**Computed elastic constant C11 and Debye temperature across crystals of space group P4/mmm**

All values below come from SevenNet-0 calculations in SevenNet and give the elastic constant C11 and Debye temperature of 8 crystals of space group P4/mmm.

\begin{tabular}{lrr}
\hline
crystal & C11 (GPa) & elastic Debye temperature (K) \\
\hline
ZrTiC2 & 459.0 & 762.51 \\
Al5CoNi4 & 198.4 & 403.04 \\
Ca2MgSbN & 107.1 & 366.18 \\
Cr5Ni4Pt & 389.6 & 398.55 \\
LiBi & 62.9 & 126.33 \\
HfTiPC & 332.8 & 512.14 \\
Co6WMo & 410.0 & 401.83 \\
Hf2CoCu & 185.3 & 176.30 \\
\hline
\end{tabular}

Across the table, Debye temperatures and elastic constants C11 mostly rise together. Not every pair follows the rule. The Debye temperature of Al5CoNi4 is higher than that of Cr5Ni4Pt, 403.04 K against 398.55 K, yet its elastic constant C11, 198.4 GPa, is lower than that of Cr5Ni4Pt, 389.6 GPa. Of all entries, LiBi shows the lowest elastic constant C11, 62.9 GPa, and ZrTiC2 the highest elastic constant C11, 459.0 GPa.